### Lattice parameter a, minimum optical phonon frequency and band gap of crystals with the half-Heusler structure

Calculated values, LAK in VASP 6.6.1: lattice parameter a, minimum optical phonon frequency and band gap for 7 crystals with the half-Heusler structure, one row per crystal. The mean atomic mass is not a result of the calculations. It follows from the formula.

```
crystal   a (Å)  min. optical phonon at Γ (cm⁻¹)  band gap (eV)  mean atomic mass (u)
HfPtSi   6.0985                              180           1.61                   134
HfNiGe   5.8805                              190           0.76                   103
BaHF     6.3025                              193           3.93                    52
TiPtGe   6.0004                              210           1.16                   105
TaNiSi   5.6850                              229           0.00                    89
HfNiSi   5.8020                              240           0.91                    88
NbNiSi   5.7185                              245           0.00                    60
```

Crystals with a higher minimum optical phonon frequency mostly have a smaller lattice parameter a, though not in every case. I note BaHF as an exception. Against HfPtSi, it has the higher minimum optical phonon frequency (193 cm⁻¹ against 180 cm⁻¹), while its lattice parameter a is larger (6.3025 Å against 6.0985 Å).